**Crystals of space group R3: calculated band gaps**

The table lists 12 crystals of space group R3 with their band gaps, calculated with PBE+rVV10L in VASP. A relaxation with PBEsol preceded these calculations and fixed the structures. The formula alone fixes the mean atomic mass, so this column is not a calculated result.

| crystal | band gap (eV) | mean atomic mass (u) |
|---|---|---|
| Cd2WGeO6 | 1.5 | 57.7 |
| HfCd2GeO6 | 2.2 | 57.2 |
| Hf3Si3N8 | 2.8 | 52.3 |
| Cd2GeSnO6 | 0.9 | 51.2 |
| Li2ZrWO6 | 3.3 | 38.5 |
| Zr3Si3N8 | 2.5 | 33.6 |
| Li2ZrTeO6 | 2.9 | 32.9 |
| TiMn3O6 | 0.4 | 30.9 |
| TiCr3O6 | 0.0 | 30.0 |
| Li2ZrMoO6 | 2.7 | 29.7 |
| TiV3O6 | 0.0 | 29.7 |
| Si3Ge3N8 | 3.1 | 29.6 |

A mean band gap of 0.1 eV holds for the 3 crystals that contain titanium, against 2.4 eV for the rest. Sorting the crystals by band gap gives no clear pattern in their mean atomic mass.

These results say nothing about whether each crystal can be made. Several exist only as calculated structures.